### On the density of states near the Fermi level and net spin moment per atom of films with (001) faces that contain boron

What follows is a table of 6 films with (001) faces that contain boron together with their density of states near the Fermi level and net spin moment per atom. The values are not measured but calculated, using r2SCAN as implemented in VASP. It should be said that the structures were not relaxed in these calculations but had been relaxed beforehand with PBE.

```
crystal       crystal structure                    film  DOS within 0.2 eV of the Fermi level (states/eV per atom)  net moment per atom (μB)
MnB(001)                      –  8 Å, Mn at the surface                                                      0.473                     1.223
FeB(001)                   Cmcm                  10.3 Å                                                      0.546                     0.953
Mn3CoB4(001)                  –  8 Å, Co at the surface                                                      0.482                     1.015
Mn3CrB4(001)                  –  8 Å, Cr at the surface                                                      0.486                     1.099
Mn3FeB4(001)                  –  8 Å, Fe at the surface                                                      0.392                     1.125
Fe4B3(001)                 C2/c                  11.2 Å                                                      0.465                     1.207
```

Comparing the density of states near the Fermi level with the net spin moment per atom, one finds that a higher density of states near the Fermi level goes with a smaller net spin moment per atom in most of the table. A departure from this tendency is seen for MnB(001) and Mn3FeB4(001). Of the two, MnB(001) has the higher density of states near the Fermi level, 0.473 states/eV per atom compared with 0.392 states/eV per atom, whereas its net spin moment per atom, 1.223 μB, is larger than the 1.125 μB of Mn3FeB4(001). Of the crystals listed, FeB(001) has the highest density of states near the Fermi level, 0.546 states/eV per atom, and Mn3FeB4(001) the lowest, at 0.392 states/eV per atom.